The following data cover 12 crystals that contain tellurium. For each, the table gives the volume per atom and elastic constant C33, calculated with PET-OMAD-S+D3(BJ) in UPET.

| crystal | structure | volume per atom (Å³) | C33 (GPa) |
|---|---|---|---|
| Mg3Te2Se | P3m1 | 29.6 | 58.3 |
| Mg3TeSe2 | P6_3mc | 27.4 | 62.5 |
| InCuTe2 | I-42d | 28.6 | 68.2 |
| GaAg2BTe4 | I-4 | 25.8 | 69.5 |
| Mg2ZnCdTe4 | P3m1 | 30.9 | 73.6 |
| Zn5Te3Se2 | I-4m2 | 24.8 | 78.1 |
| ZnCdTe2 | P3m1 | 29.9 | 94.9 |
| W4TeS7 | P3m1 | 17.3 | 99.8 |
| Zn5CdTe3Se3 | P3m1 | 25.2 | 112.2 |
| Be2TeS | P-4m2 | 17.4 | 132.7 |
| Mg5TeSe4 | I4/m | 20.4 | 135.9 |
| GaBiTeO6 | P312 | 12.9 | 169.1 |

As a rule, crystals with a higher elastic constant C33 have a smaller volume per atom, though the tendency is not strict. Mg2ZnCdTe4 and Mg3TeSe2 show an exception. The elastic constant C33 is higher for Mg2ZnCdTe4 (73.6 GPa, against 62.5 GPa for Mg3TeSe2), yet the volume per atom of Mg2ZnCdTe4 is larger: 30.9 Å³ against 27.4 Å³. Of the crystals listed, 3 contain cadmium. Their mean volume per atom is 28.7 Å³, while that of the others is 22.7 Å³. The largest volume per atom in the table belongs to Mg2ZnCdTe4 (30.9 Å³). The smallest volume per atom belongs to GaBiTeO6 (12.9 Å³).